Listed below are band gap, effective hole mass and volume per atom of 11 crystals that contain sulfur. Every value was calculated with PBE+D3(BJ) using the unnamed plane-wave code. Keep in mind that PBE+D3(BJ) usually gives band gaps smaller than those measured.

| crystal | structure | band gap (eV) | hole mass (mₑ) | volume per atom (Å³) |
|---|---|---|---|---|
| W4S3O5 | Cm | 1.071 | 0.590 | 14.473 |
| W3MoS8 | Imm2 | 0.837 | 0.659 | 17.404 |
| WMo3S8 | Pmm2 | 0.769 | 0.699 | 17.345 |
| ZrHf2S6 | C2/m | 0.759 | 0.647 | 21.706 |
| Ga4GeS8 | C2/m | 0.535 | 1.159 | 20.764 |
| Mo4Se3S5 | P3m1 | 0.495 | 0.948 | 18.169 |
| In6TeSe3S2 | Cm | 0.478 | 0.168 | 29.406 |
| HfPtSe2S2 | P2/m | 0.464 | 0.508 | 21.463 |
| InSb3S6 | R3m | 0.433 | 0.712 | 23.279 |
| Ga12Te9SeS2 | P31m | 0.403 | 0.244 | 28.091 |
| ZrPtSe2S2 | P2/m | 0.373 | 0.480 | 21.298 |

- Of the crystals in the table, W4S3O5 has the largest band gap, 1.071 eV, and ZrPtSe2S2 the smallest band gap, 0.373 eV.
- The volume per atom and the band gap tend to move in opposite directions: a crystal whose volume per atom is larger usually has a smaller band gap.
- In6TeSe3S2 runs against this: its volume per atom is larger than that of ZrPtSe2S2 (29.406 Å³ against 21.298 Å³), yet its band gap, 0.478 eV, is larger than the 0.373 eV of ZrPtSe2S2.
- On average, the band gap is 0.892 eV for the 3 crystals that contain tungsten and 0.492 eV for the others.